Densities of states near the Fermi level of crystals that contain carbon

Listed here are 9 crystals that contain carbon together with their densities of states near the Fermi level. The values come from vdW-DF-cx calculations run in VASP. The crystal structures had been relaxed with r2SCAN before these calculations. The mean atomic mass is not a result of the calculations. It follows directly from the formula.

```
crystal,mean atomic mass (u),DOS within 0.2 eV of the Fermi level (states/eV per atom)
Si7C (R3),26.1,0.12
Zr2CN (C2/m),52.1,0.26
Zr2SiC (Pmmn),55.6,0.26
Zr2InC (P6_3/mmc),77.3,0.29
Ta2CN (C2/m),97.0,0.31
W4C3 (Cmmm),110.2,0.36
Mo4C3 (Cmmm),60.0,0.43
Ti4C3 (Cmmm),32.5,0.45
V4C3 (Cmmm),34.3,0.60
```

The density of states near the Fermi level ranges from 0.12 states/eV per atom for Si7C to 0.60 states/eV per atom for V4C3. There is no clear connection between the mean atomic mass and the density of states near the Fermi level of these crystals.